## Calculated change in volume per atom and distance to the site's neighbours for point defects in crystals that contain germanium

Using UPET 0.3.1 with PET-OMat-S, we computed the change in volume per atom and distance to the site's neighbours of 9 point defects in crystals that contain germanium. The table gives the values.

```
crystal     crystal structure                      defect  change in volume (%)  mean distance to neighbours (Å)
SiGe              zinc blende                    6.25% In                  1.92                            2.596
W4Si5Ge3                 Amm2  As-doped, cell of 24 atoms                  0.19                            2.711
Ti2Si3Ge                 C222  Ga-doped, cell of 24 atoms                  1.00                            2.883
Si3GeSn2N8                 Pm  Hf-doped, cell of 28 atoms                  0.39                            2.007
Ge                    diamond  Ag-doped, cell of 32 atoms                  0.69                            2.546
Si7Ge                      R3  As-doped, cell of 32 atoms                  0.06                            2.467
Si3Ge7                    R3m   B-doped, cell of 30 atoms                 -2.84                            2.144
Mn2IrGe                 F-43m  As-doped, cell of 32 atoms                  0.15                            2.545
Pt4SiGe3                   Pm                    12.5% Ag                  1.85                            2.786
```

The largest distance to the site's neighbours in the table was found for Ga-doped Ti2Si3Ge, at 2.883 Å. The smallest distance to the site's neighbours was that of Hf-doped Si3GeSn2N8, at 2.007 Å. On the whole, the change in volume per atom tended to be larger where the distance to the site's neighbours was larger. Comparing As-doped W4Si5Ge3 with Ag-doped Ge gave an exception. As-doped W4Si5Ge3 had a larger distance to the site's neighbours, 2.711 Å against 2.546 Å, and still a change in volume per atom that was smaller, 0.19 % against 0.69 %.